### Density, minimum optical phonon frequency, maximum zone-centre phonon frequency without LO shift and shear modulus of crystals that contain zinc from calculation

We calculate the density, minimum optical phonon frequency, maximum zone-centre phonon frequency without LO shift and shear modulus of 9 crystals that contain zinc with Stillinger-Weber, using LAMMPS 22 Jul 2025, and collect the results in the table below.

| crystal | structure | density (g/cm³) | min. optical phonon at Γ (cm⁻¹) | max. phonon at Γ, no LO shift (cm⁻¹) | shear modulus (GPa) |
|---|---|---|---|---|---|
| Zn5Cd3Se3S5 | Cm | 4.8 | 58.24 | 440.18 | 34.38 |
| ZnCd3Se4 | P2_1 | 5.7 | 74.86 | 310.06 | 31.31 |
| Zn4TeSe3 | P-43m | 5.3 | 106.55 | 323.47 | 32.85 |
| Zn5Te4Se | I-4 | 5.6 | 82.47 | 303.98 | 24.61 |
| Zn2CdTe2S | Cm | 5.4 | 72.66 | 416.56 | 28.03 |
| Zn2Hg2Te3Se | Pm | 7.0 | 45.97 | 282.48 | 19.32 |
| Zn3CdTe3S | Pm | 5.5 | 56.04 | 413.84 | 24.88 |
| Zn5SeS4 | Cm | 4.3 | 95.52 | 462.45 | 28.60 |
| Zn7HgTe2Se6 | Amm2 | 5.8 | 50.94 | 321.87 | 29.84 |

Sort the table by maximum zone-centre phonon frequency without LO shift, and the density mostly decreases along it. The tendency breaks for Zn7HgTe2Se6 and Zn5Te4Se. With 321.87 cm⁻¹ against 303.98 cm⁻¹, the maximum zone-centre phonon frequency without LO shift of Zn7HgTe2Se6 is higher, yet its density (5.8 g/cm³) is higher than that of Zn5Te4Se (5.6 g/cm³). Zn2Hg2Te3Se has the highest density in the table, 7.0 g/cm³, and Zn5SeS4 has the lowest, 4.3 g/cm³.

Calculations like these leave open whether every crystal in the list can be made, and some of them exist only on paper.